Table of ionisation energy and mean nearest-neighbour distance for single layers

The table below gives the ionisation energy and mean nearest-neighbour distance of 15 single layers. I calculated all values with PBE in CP2K 2026.2.

| crystal | ionisation energy (eV) | mean nearest-neighbour distance (Å) |
|---|---|---|
| TaRhSe4 | 5.126 | 2.5229 |
| VSeS | 5.851 | 2.4154 |
| ZrHf2TeSe5 | 5.233 | 2.7046 |
| GaSe | 5.819 | 2.4787 |
| Bi2Te2S | 5.536 | 3.0516 |
| Zr3SeS5 | 6.465 | 2.5913 |
| MoO3 | 8.492 | 1.7738 |
| LaClO | 7.264 | 2.6569 |
| ZnAl2S4 | 5.028 | 2.2710 |
| TiPtSe4 | 5.153 | 2.5574 |
| As2O3 | 6.205 | 1.8344 |
| ZrSnN2Cl2 | 7.245 | 2.3415 |
| InB2N3 | 5.238 | 1.5721 |
| ScFeCl6 | 7.546 | 2.4183 |
| BaIF | 6.762 | 3.0176 |

No clear trend links the mean nearest-neighbour distances in the table to the ionisation energies.